Calculations with PET-OMat-S+D3(BJ) in UPET were carried out for 16 crystals that contain aluminium, and the resulting maximum zone-centre phonon frequency without LO shift and mean nearest-neighbour distance are collected below. Mean atomic masses are given for reference and were obtained from the formulae, not from the calculations.

\begin{tabular}{lrrrr}
\hline
crystal & structure & mean atomic mass (u) & max. phonon at Γ, no LO shift (cm⁻¹) & mean nearest-neighbour distance (Å) \\
\hline
AlIn3Sb2P2 & Amm2 & 84.61 & 363.4 & 2.5622 \\
Y2ScAlN4 & C2/m & 38.22 & 621.8 & 2.2406 \\
AlGa4In3Te8 & P3m1 & 104.45 & 371.1 & 2.6690 \\
Al3Se2S & Cm & 45.16 & 469.3 & 2.3838 \\
Al4Sb3As & R3m & 68.52 & 363.3 & 2.5837 \\
AlBAsN & P-6m2 & 31.68 & 941.7 & 1.8769 \\
ScAlCl6 & R3 & 35.58 & 392.7 & 2.3558 \\
YAlN2 & I4\_1/amd & 35.98 & 643.0 & 2.0404 \\
Al3As2P & P6\_3mc & 43.63 & 457.1 & 2.4067 \\
Al2SeS & Cm & 41.25 & 476.8 & 2.3599 \\
LaAlSe3 & I-4m2 & 80.56 & 362.6 & 2.6332 \\
AlInS3 & Cm & 47.60 & 408.5 & 2.4010 \\
Al4PN3 & P-6m2 & 22.62 & 928.3 & 1.9526 \\
MgAl2Se4 & R-3m & 56.31 & 461.8 & 2.3963 \\
AlGa4As5 & Cm & 68.05 & 363.8 & 2.4575 \\
LaAlO3 & R-3c & 42.78 & 752.7 & 2.0223 \\
\hline
\end{tabular}

On the whole, the mean nearest-neighbour distance is smaller where the maximum zone-centre phonon frequency without LO shift is higher, although the tendency is not strict. The tendency does not hold for MgAl2Se4 compared with ScAlCl6. With maximum zone-centre phonon frequency without LO shift values of 461.8 cm⁻¹ and 392.7 cm⁻¹, their mean nearest-neighbour distances are 2.3963 Å and 2.3558 Å, so the mean nearest-neighbour distance of MgAl2Se4 is larger. Values of the maximum zone-centre phonon frequency without LO shift range from 362.6 cm⁻¹ for LaAlSe3 to 941.7 cm⁻¹ for AlBAsN. A mean maximum zone-centre phonon frequency without LO shift of 783.7 cm⁻¹ is obtained for the 4 crystals that contain nitrogen, compared with 436.9 cm⁻¹ for the rest.